## Computed band gap and maximum atomic spin moment of crystals that contain oxygen

For 11 crystals that contain oxygen, the band gap and maximum atomic spin moment were calculated with r2SCAN, using GPAW 26.7.0, and are given in the following table. The mean atomic mass given in the table is not a result of the calculations but follows directly from the chemical formula.

```
crystal     structure  band gap (eV)  mean atomic mass (u)  max. spin moment of an atom (μB)
MnH4Br2O2        C2/m           2.89                    28                              4.44
Mg3FeSi2O8     Pmc2_1           1.23                    22                              3.56
MgCoO2           R-3m           0.83                    29                              2.61
MoO2           rutile           0.00                    43                              1.82
Hf2TaVO8         Cmm2           0.71                    60                              1.79
TaV2MoO6           R3           0.00                    47                              1.78
CsVMo2O8        P-3m1           0.00                    42                              1.64
Sr2TiRuO6      P4/mmm           0.00                    42                              1.45
HfVO4          Pmc2_1           0.25                    49                              1.02
MgTi2O4        spinel           0.00                    26                              0.72
ZnCuO2          I-42d           0.00                    40                              0.62
```

- Crystals with a larger band gap tend to have a larger maximum atomic spin moment as well.
- Of HfVO4 and MoO2, it is HfVO4 that has the larger band gap (0.25 eV, against 0.00 eV for MoO2). Its maximum atomic spin moment, however, is smaller: 1.02 μB against 1.82 μB.
- The maximum atomic spin moment ranges from 0.62 μB for ZnCuO2 to 4.44 μB for MnH4Br2O2.

Whether each of these crystals can be synthesized is not decided by such calculations, and some are known only as computed structures.